# Point defects in crystals that contain nickel compared by density of states near the Fermi level and change in volume per atom

Here we compare 8 point defects in crystals that contain nickel by their density of states near the Fermi level and change in volume per atom. All values come from calculations with PBEsol in the unnamed plane-wave code.

```json
[
  {"crystal": "Ni", "crystal structure": "fcc", "defect": "Sc-doped, cell of 27 atoms", "DOS within 0.4 eV of the Fermi level (states/eV per atom)": 1.484, "change in volume (%)": 2.42},
  {"crystal": "FeNi3", "crystal structure": "Cu3Au type", "defect": "Cd-doped, cell of 32 atoms", "DOS within 0.4 eV of the Fermi level (states/eV per atom)": 0.909, "change in volume (%)": 2.46},
  {"crystal": "Ni3Si", "crystal structure": "Cu3Au type", "defect": "Pd-doped, cell of 32 atoms", "DOS within 0.4 eV of the Fermi level (states/eV per atom)": 0.626, "change in volume (%)": 1.56},
  {"crystal": "AlNi", "crystal structure": "CsCl type", "defect": "Mn-doped, cell of 32 atoms", "DOS within 0.4 eV of the Fermi level (states/eV per atom)": 0.498, "change in volume (%)": 0.20},
  {"crystal": "In3Ni2", "crystal structure": "P-3m1", "defect": "Pt-doped, cell of 30 atoms", "DOS within 0.4 eV of the Fermi level (states/eV per atom)": 0.341, "change in volume (%)": 1.38},
  {"crystal": "NiPdGe2", "crystal structure": "P2_1/m", "defect": "12.5% Ga", "DOS within 0.4 eV of the Fermi level (states/eV per atom)": 0.310, "change in volume (%)": -0.33},
  {"crystal": "NiSi2", "crystal structure": "fluorite", "defect": "Co-doped, cell of 48 atoms", "DOS within 0.4 eV of the Fermi level (states/eV per atom)": 0.291, "change in volume (%)": -0.91},
  {"crystal": "ZnBe6Ni", "crystal structure": "R-3m", "defect": "Fe-doped, cell of 32 atoms", "DOS within 0.4 eV of the Fermi level (states/eV per atom)": 0.266, "change in volume (%)": 1.21}
]
```

As a rule, the density of states near the Fermi level is higher where the change in volume per atom is larger. Compare Fe-doped ZnBe6Ni with NiPdGe2 with 12.5% Ga: the change in volume per atom is 1.21 % for Fe-doped ZnBe6Ni and -0.33 % for NiPdGe2 with 12.5% Ga, while the density of states near the Fermi level is 0.266 states/eV per atom and 0.310 states/eV per atom. So the crystal with the larger change in volume per atom here has the lower density of states near the Fermi level. The density of states near the Fermi level ranges from 0.266 states/eV per atom for Fe-doped ZnBe6Ni to 1.484 states/eV per atom for Sc-doped Ni.